Computed maximum gap near the Fermi level and maximum atomic spin moment for point defects in crystals that contain oxygen

The table below lists the maximum gap near the Fermi level and maximum atomic spin moment of 16 point defects in crystals that contain oxygen, calculated with optB86b-vdW in VASP 6.6.1. The structures used here come from an earlier relaxation with PBEsol, a different method.

```
crystal    crystal structure                                                               defect  max. gap near the Fermi level (eV)  max. spin moment of an atom (μB)
YAl3O6                    R3                           Al vacancy (site 2 of 3), cell of 39 atoms                                4.88                              0.32
Mg4SiGeO8                I-4                                         Mg vacancy, cell of 27 atoms                                3.83                              0.30
LaAlO3                  Imma                                           Zn-doped, cell of 40 atoms                                3.73                              0.11
HfO2                P4_2/nmc  Hf vacancy, −3% biaxial strain in the (001) plane, cell of 23 atoms                                3.32                              0.51
Mg5ZnO6                 Amm2                                         Zn vacancy, cell of 47 atoms                                2.92                              0.00
SiO2                  P3_121                                            H-doped, cell of 27 atoms                                2.87                              0.27
ZrO2                P4_2/nmc                                           Ni-doped, cell of 24 atoms                                2.62                              1.97
YNbO4                   C2/c                                                              12.5% N                                2.33                              0.47
ZrTiO4                Pmc2_1                                         Ti vacancy, cell of 23 atoms                                2.30                              0.82
YTaO4                   P2_1                                            N-doped, cell of 24 atoms                                2.20                              0.44
Al3GaO6                   Cm                                           Pb-doped, cell of 30 atoms                                2.02                              0.26
Si3GeO8                 Immm                                           Bi-doped, cell of 48 atoms                                1.95                              0.22
GeSnO4                  Cmmm                                         Ge vacancy, cell of 23 atoms                                1.54                              0.47
MgNb2O6              P-42_1m                                           Ir-doped, cell of 36 atoms                                1.02                              1.00
NaNbO3                   R3c                                                              16.7% N                                0.97                              0.49
BaNiO3                P6_3mc                                           Ag-doped, cell of 30 atoms                                0.42                              0.29
```

- Sorting by maximum gap near the Fermi level does not sort the crystals by maximum atomic spin moment in any clear way, so the two seem unrelated in this table.
- Mean maximum gap near the Fermi level: 3.54 eV for the 3 crystals that contain aluminium, 2.18 eV for all others.
- The maximum gap near the Fermi level ranges from 0.42 eV for Ag-doped BaNiO3 up to 4.88 eV for the Al vacancy in YAl3O6.